We calculate the Young's modulus and volume per atom of 9 crystals of two elements. We use r2SCAN+SOC and run the calculations in the unnamed code. The table below shows the results.

\begin{tabular}{lrr}
\hline
crystal & Young's modulus (GPa) & volume per atom (Å³) \\
\hline
CuAg (Pmmn) & 82.26 & 14.56 \\
Si4Ge (C2/m) & 160.84 & 20.62 \\
Si4Sn (C2/m) & 136.14 & 22.66 \\
LuIn3 (Cu3Au type) & 71.75 & 23.66 \\
SnS (rock salt) & 84.41 & 24.44 \\
CdS (wurtzite) & 46.52 & 25.38 \\
SnSe (rock salt) & 80.01 & 27.18 \\
CdSe (wurtzite) & 40.78 & 28.84 \\
CdTe (wurtzite) & 36.56 & 35.29 \\
\hline
\end{tabular}

CdTe shows the lowest Young's modulus, 36.56 GPa. Si4Ge shows the highest, 160.84 GPa. The Young's modulus and the volume per atom tend to move in opposite directions. A higher Young's modulus usually goes with a smaller volume per atom.

An exception is Si4Sn against CuAg. Its Young's modulus is higher (136.14 GPa against 82.26 GPa), yet its volume per atom is larger (22.66 Å³ against 14.56 Å³). Go down the group in the series CdS 46.52 GPa, CdSe 40.78 GPa, CdTe 36.56 GPa. The Young's modulus goes down step by step. Group the crystals. Those that contain cadmium (3 of them) average 41.29 GPa in Young's modulus. The remaining ones average 102.57 GPa.